# Calculated volume per atom and density for crystals that contain niobium

For this report, 15 crystals that contain niobium were studied. Their volume per atom and density, as calculated with PET-OMat-S in UPET, are shown in the table. The column with the mean atomic mass follows from the formula alone and is not a calculated result.

```
crystal            volume per atom (Å³)  density (g/cm³)  mean atomic mass (u)
Na2Li2ScNbN4 (Pm)                 12.18            3.459                  25.4
KNbF6 (P4_2/mcm)                  18.07            2.826                  30.7
NbAlN2 (P3m1)                     12.05            5.097                  37.0
NbMoO5 (Amm2)                     14.09            4.526                  38.4
Na2TaNbO6 (R-3)                   12.31            5.611                  41.6
NbCrN2 (P4/mmm)                   10.14            7.080                  43.2
Nb2SiC (Pmmn)                     14.41            6.508                  56.5
La3NbO7 (Cmcm)                    15.27            6.143                  56.5
HfNb7C2N6 (Pmm2)                  11.24            8.648                  58.6
TaNb3B4 (Pm-3m)                   12.31            8.482                  62.9
LiZrNbAg (Pmm2)                   18.27            6.792                  74.7
Nb4Ir3P8 (P-4m2)                  15.61            8.482                  79.7
Ta2NbN3 (Imm2)                    11.01           12.493                  82.8
Hf2Nb2N3 (R3m)                    12.85           10.798                  83.5
Hf2TaNbGe4 (Pmmm)                 18.00           10.626                 115.2
```

There is a general tendency for the mean atomic mass and the density to rise together, so a higher mean atomic mass usually comes with a higher density. LiZrNbAg departs from this tendency: its mean atomic mass is higher than that of HfNb7C2N6 (74.7 u against 58.6 u), yet its density is lower (6.792 g/cm³ against 8.648 g/cm³).

Although the atoms of LiZrNbAg are heavier, it is the less dense of the two because they take up more room, with a volume per atom of 18.27 Å³ compared with 11.24 Å³ for HfNb7C2N6. Density is the mean atomic mass divided by the volume per atom, so the larger volume explains the result. For the crystals that contain hafnium, 3 in total, the mean density is 10.024 g/cm³. For the rest it is 6.458 g/cm³.